Calculated bulk modulus, density and volume per atom across crystals of two elements

For 8 crystals of two elements, we calculated bulk modulus, density and volume per atom with SG4 as implemented in VASP 6.6.1, and the results are collected below.

| crystal | structure | bulk modulus (GPa) | density (g/cm³) | volume per atom (Å³) |
|---|---|---|---|---|
| W3Mo | Fm-3m | 315.6 | 17.167 | 15.66 |
| WMo3 | Fm-3m | 291.6 | 12.663 | 15.46 |
| ReO3 | ReO3 type | 258.1 | 7.273 | 13.37 |
| SnO2 | rutile | 189.4 | 6.835 | 12.21 |
| SnO2 | Pbca | 164.4 | 6.536 | 12.76 |
| InO | I4/mmm | 91.0 | 5.962 | 18.22 |
| InAs | zinc blende | 56.2 | 5.596 | 28.15 |
| Be2C | antifluorite | 207.5 | 2.497 | 6.66 |

If you compare crystals two at a time, the one with the higher bulk modulus mostly also has the higher density. Look at Be2C and SnO2 (Pbca) to see that the rule is not strict: Be2C has a higher bulk modulus (207.5 GPa against 164.4 GPa), but a lower density (2.497 g/cm³ against 6.536 g/cm³). Of all entries, W3Mo has the highest bulk modulus, at 315.6 GPa, and InAs the lowest, at 56.2 GPa.